## The formation energy and minimum direct gap of crystals that contain lanthanum

The table lists the formation energy and minimum direct gap of 12 crystals that contain lanthanum. The values were calculated with PBEsol in SIESTA.

```json
[
  {"crystal": "LaYScAlO6 (R3)", "formation energy (eV/atom)": -3.679, "minimum direct gap (eV)": 4.513},
  {"crystal": "La4Zr3O12 (R-3)", "formation energy (eV/atom)": -3.602, "minimum direct gap (eV)": 3.890},
  {"crystal": "NaLaHf2O6 (I-42m)", "formation energy (eV/atom)": -3.383, "minimum direct gap (eV)": 4.020},
  {"crystal": "Sr2LaTaO6 (R-3)", "formation energy (eV/atom)": -3.291, "minimum direct gap (eV)": 3.865},
  {"crystal": "LaLuAl2O6 (P-3m1)", "formation energy (eV/atom)": -3.239, "minimum direct gap (eV)": 3.623},
  {"crystal": "LaSc2BiO6 (P-3m1)", "formation energy (eV/atom)": -3.017, "minimum direct gap (eV)": 2.104},
  {"crystal": "LaAl2SbO6 (R3)", "formation energy (eV/atom)": -2.818, "minimum direct gap (eV)": 3.093},
  {"crystal": "SrLa2SnO6 (P2_1/c)", "formation energy (eV/atom)": -2.794, "minimum direct gap (eV)": 1.496},
  {"crystal": "RbSrLaWO6 (F-43m)", "formation energy (eV/atom)": -2.778, "minimum direct gap (eV)": 2.477},
  {"crystal": "KLaAsCl (R3m)", "formation energy (eV/atom)": -1.594, "minimum direct gap (eV)": 1.795},
  {"crystal": "LaSb3O9 (C222_1)", "formation energy (eV/atom)": -1.353, "minimum direct gap (eV)": 1.668},
  {"crystal": "NaLi2LaSb2 (P-3m1)", "formation energy (eV/atom)": -0.853, "minimum direct gap (eV)": 0.774}
]
```

The minimum direct gap ranges from 0.774 eV for NaLi2LaSb2 to 4.513 eV for LaYScAlO6. The table shows a tendency. The larger the minimum direct gap, the lower the formation energy, in most cases.

KLaAsCl and SrLa2SnO6 are an exception. KLaAsCl has the larger minimum direct gap (1.795 eV against 1.496 eV). Yet its formation energy is higher, at -1.594 eV/atom against -2.794 eV/atom. The 3 crystals that contain aluminium have a mean minimum direct gap of 3.743 eV. The others have a mean of 2.454 eV.